## Crystals of space group R-3m that contain fluorine: calculated lattice parameter a and formation energy

Calculations with PBE+U, carried out in VASP, provide the lattice parameter a and formation energy of the 9 crystals of space group R-3m that contain fluorine listed below. The values of mean atomic mass were taken from the formulas and are not outputs of the calculations.

| crystal | a (Å) | mean atomic mass (u) | formation energy (eV/atom) |
|---|---|---|---|
| Rb2Mn3AgF12 | 7.695 | 37 | −2.726 |
| Cs2Co3SnF12 | 7.488 | 44 | −2.689 |
| Cs2NaCr3F12 | 7.486 | 37 | −3.119 |
| K2NaCr3F12 | 7.474 | 27 | −3.086 |
| Rb2NaCr3F12 | 7.473 | 32 | −3.099 |
| K2Ni3SnF12 | 7.298 | 33 | −2.640 |
| Cs4MnPd3F12 | 6.343 | 57 | −2.325 |
| Rb4Fe3HgF12 | 6.295 | 47 | −2.631 |
| CrCu5F8 | 5.987 | 37 | −1.669 |

The formation energy ranges from −3.119 eV/atom for Cs2NaCr3F12 to −1.669 eV/atom for CrCu5F8. A tendency is apparent: where the formation energy is higher, the lattice parameter a is usually smaller. The tendency is not followed by Cs2Co3SnF12 and Rb2NaCr3F12. Here Cs2Co3SnF12 has the higher formation energy, −2.689 eV/atom compared with −3.099 eV/atom, while its lattice parameter a of 7.488 Å is larger than the value of 7.473 Å for Rb2NaCr3F12. Going down the group for the one changing element, the formation energy decreases consistently: K2NaCr3F12 −3.086 eV/atom, Rb2NaCr3F12 −3.099 eV/atom, Cs2NaCr3F12 −3.119 eV/atom. A mean formation energy of −3.101 eV/atom is obtained for the 3 crystals that contain sodium, against −2.447 eV/atom for all others.